Table of density of states near the Fermi level and density for crystals that contain mercury

For 8 crystals that contain mercury, we calculated the density of states near the Fermi level and density with PBEsol, using VASP. The results are collected in the table. The mean atomic mass in the table is not a result of the calculations. It follows directly from the chemical formula.

```json
[
  {"crystal": "BaHg3 (Cu3Au type)", "mean atomic mass (u)": 185, "DOS within 0.2 eV of the Fermi level (states/eV per atom)": 0.9, "density (g/cm³)": 10.50},
  {"crystal": "MnHg2Pb2 (Fmmm)", "mean atomic mass (u)": 174, "DOS within 0.2 eV of the Fermi level (states/eV per atom)": 0.6, "density (g/cm³)": 11.42},
  {"crystal": "InAu2HgSn (P-6m2)", "mean atomic mass (u)": 166, "DOS within 0.2 eV of the Fermi level (states/eV per atom)": 0.4, "density (g/cm³)": 12.05},
  {"crystal": "ZnHg3Te3Se (P4/mmm)", "mean atomic mass (u)": 141, "DOS within 0.2 eV of the Fermi level (states/eV per atom)": 0.5, "density (g/cm³)": 9.29},
  {"crystal": "HgSnTeS (Pmm2)", "mean atomic mass (u)": 120, "DOS within 0.2 eV of the Fermi level (states/eV per atom)": 0.2, "density (g/cm³)": 7.37},
  {"crystal": "AlAuHgO4 (R3m)", "mean atomic mass (u)": 70, "DOS within 0.2 eV of the Fermi level (states/eV per atom)": 0.3, "density (g/cm³)": 9.22},
  {"crystal": "HgGe4S5 (I4/mmm)", "mean atomic mass (u)": 65, "DOS within 0.2 eV of the Fermi level (states/eV per atom)": 0.2, "density (g/cm³)": 5.57},
  {"crystal": "Na6HgSn2 (C2/m)", "mean atomic mass (u)": 64, "DOS within 0.2 eV of the Fermi level (states/eV per atom)": 0.2, "density (g/cm³)": 3.76}
]
```

In most cases, the crystals whose density is higher are also those whose mean atomic mass is higher. One exception is InAu2HgSn, whose density of 12.05 g/cm³ is higher than the 10.50 g/cm³ of BaHg3, whilst its mean atomic mass, 166 u, is lower than 185 u. Although the atoms of BaHg3 are heavier than those of InAu2HgSn, they occupy more space (29.23 Å³ per atom against 22.82 Å³). Since density is mean atomic mass over volume per atom, this explains why BaHg3 has the lower density. With 12.05 g/cm³, the density of InAu2HgSn is the highest in this table. The density of Na6HgSn2, 3.76 g/cm³, is the lowest.